## Crystals that contain zirconium and their density of states near the Fermi level and Fermi velocity

Calculations with WC in ABINIT gave the density of states near the Fermi level and Fermi velocity of 6 crystals that contain zirconium. The table shows the results. The geometries come from an earlier relaxation with PBE. The mean atomic mass is set by the formula of each crystal. The calculations do not affect it.

```
crystal           DOS within 0.2 eV of the Fermi level (states/eV per atom)  mean atomic mass (u)  mean Fermi velocity (×10⁵ m/s)
Zr2CN (P4/mmm)                                                        0.257                 52.12                           7.912
ZrTiSi2 (Pmm2)                                                        0.530                 48.82                           4.232
ZrWS2 (Pmm2)                                                          0.549                 84.80                           4.630
ZrSbS2 (Pmm2)                                                         0.572                 69.28                           3.830
ZrHf (R-3m)                                                           1.540                134.86                           4.426
ZrHf (CsCl type)                                                      1.838                134.86                           3.746
```

The lowest Fermi velocity belongs to ZrHf (CsCl type) (3.746 ×10⁵ m/s). The highest belongs to Zr2CN (7.912 ×10⁵ m/s). In most cases, a higher density of states near the Fermi level comes with a lower Fermi velocity. ZrWS2 and ZrTiSi2 break the pattern. The density of states near the Fermi level is 0.549 states/eV per atom for ZrWS2 and 0.530 states/eV per atom for ZrTiSi2. The Fermi velocity is 4.630 ×10⁵ m/s for ZrWS2 and 4.232 ×10⁵ m/s for ZrTiSi2, so that of ZrWS2 is higher.